## Computed longitudinal speed of sound, elastic constant C11 and lattice parameter a for crystals with the Heusler structure

Here are 17 crystals with the Heusler structure, each with its longitudinal speed of sound, elastic constant C11 and lattice parameter a. The numbers come from calculations with PET-OMat-S, run in UPET.

| crystal | longitudinal speed of sound (km/s) | C11 (GPa) | a (Å) |
|---|---|---|---|
| MnCo2Ge | 6.1 | 271 | 5.736 |
| Li2TiAl | 6.5 | 75 | 6.198 |
| NbRuMo2 | 5.7 | 321 | 6.338 |
| FeRu2Pb | 4.8 | 253 | 6.333 |
| LiIn2Ir | 3.8 | 117 | 6.544 |
| LiAl2Rh | 6.1 | 144 | 6.030 |
| VFeRu2 | 5.9 | 310 | 5.991 |
| Ti2RuMo | 5.7 | 304 | 6.240 |
| Li2TlPb | 2.5 | 48 | 7.051 |
| TmInFe2 | 3.1 | 65 | 6.506 |
| LiIn2Pd | 3.6 | 79 | 6.622 |
| Al2NiCu | 6.1 | 170 | 5.851 |
| KNa2P | 4.3 | 36 | 7.269 |
| Al2CuRh | 5.7 | 179 | 5.993 |
| Ta2OsMo | 5.1 | 467 | 6.409 |
| ScInPd2 | 4.3 | 137 | 6.587 |
| KNa2As | 3.6 | 32 | 7.447 |

Of all the crystals here, Li2TiAl has the highest longitudinal speed of sound, at 6.5 km/s. Li2TlPb has the lowest, at 2.5 km/s. In most cases, the crystals with the higher longitudinal speed of sound show the smaller lattice parameter a. KNa2P and TmInFe2 go against this tendency. KNa2P has the higher longitudinal speed of sound, 4.3 km/s against 3.1 km/s. Yet its lattice parameter a is larger, 7.269 Å against 6.506 Å. Split the table in two. The 4 crystals that contain aluminium average 6.1 km/s in longitudinal speed of sound, and the remaining ones average 4.5 km/s.